### Maximum zone-centre phonon frequency without LO shift and lattice parameter a of crystals with the half-Heusler structure

Here we compare 14 crystals with the half-Heusler structure. For each, the table gives the maximum zone-centre phonon frequency without LO shift and lattice parameter a. These were calculated with MACE-MPA-0, using MACE.

```
crystal  max. phonon at Γ, no LO shift (cm⁻¹)   a (Å)
ZnAlCo                                    268  5.6505
LiPtSi                                    424  5.7185
RuMoSi                                    281  5.8375
HfNiGe                                    221  5.8567
TiCoSb                                    232  5.8847
MnNiSb                                    225  5.9225
NbCoSb                                    212  5.9481
TiAlMo                                    233  6.0816
AlAgGe                                    221  6.1980
AuSiAs                                    154  6.2312
MnPtSb                                    167  6.2511
CeSeO                                     210  6.3623
TbNiSb                                    168  6.3803
MnAuSb                                    116  6.4653
```

The maximum zone-centre phonon frequency without LO shift is highest for LiPtSi (424 cm⁻¹). It is lowest for MnAuSb (116 cm⁻¹). A higher maximum zone-centre phonon frequency without LO shift usually means a smaller lattice parameter a in this table. The link is a tendency, not an exact one. One exception is TiAlMo against HfNiGe. TiAlMo has the higher maximum zone-centre phonon frequency without LO shift (233 cm⁻¹ against 221 cm⁻¹). Yet its lattice parameter a is larger: 6.0816 Å against 5.8567 Å. The 3 crystals that contain silicon have a mean maximum zone-centre phonon frequency without LO shift of 286 cm⁻¹. The others have a mean of 207 cm⁻¹.